# Calculated band gaps for crystals that contain scandium

This table covers 18 crystals that contain scandium. Their band gaps were calculated in VASP 6.6.1 at the HSE06 level. Structural relaxation was done separately, with PBEsol. Mean atomic mass is set by the formula alone and is not a calculated quantity.

\begin{tabular}{lrrr}
\hline
crystal & structure & mean atomic mass (u) & band gap (eV) \\
\hline
BaSrScBiO6 & R3 & 57 & 3.539 \\
ScAlN2 & Pmc2\_1 & 25 & 2.912 \\
ScInN2 & P2/m & 47 & 2.361 \\
Mg2ScSe3F & P-6m2 & 50 & 2.566 \\
Sc2O3 & P-3m1 & 28 & 5.221 \\
LaScPbO4 & I4mm & 65 & 2.962 \\
Sc2TaNbO8 & C222 & 41 & 3.737 \\
Sc2InN3 & Immm & 41 & 2.253 \\
Sc2AlN3 & I4/mmm & 26 & 1.278 \\
LuYSc2O6 & P4/mmm & 45 & 3.866 \\
LaScTa2O8 & Cm & 56 & 4.895 \\
Sc3InO6 & R3 & 35 & 5.643 \\
Sc5InN6 & P-3m1 & 35 & 1.328 \\
ScAlGa2P4 & I2\_12\_12\_1 & 42 & 2.106 \\
ScInSi2O7 & C2/m & 30 & 5.445 \\
ScAlInN3 & P3m1 & 38 & 2.932 \\
ScAlP2 & P3m1 & 33 & 2.515 \\
La4Sc3InO12 & P-1 & 50 & 6.015 \\
\hline
\end{tabular}

No clear link between mean atomic mass and band gap appears in these data. In this set, the band gap is largest for La4Sc3InO12 (6.015 eV) and smallest for Sc2AlN3 (1.278 eV). The 9 crystals that contain oxygen have a mean band gap of 4.591 eV, the others 2.250 eV.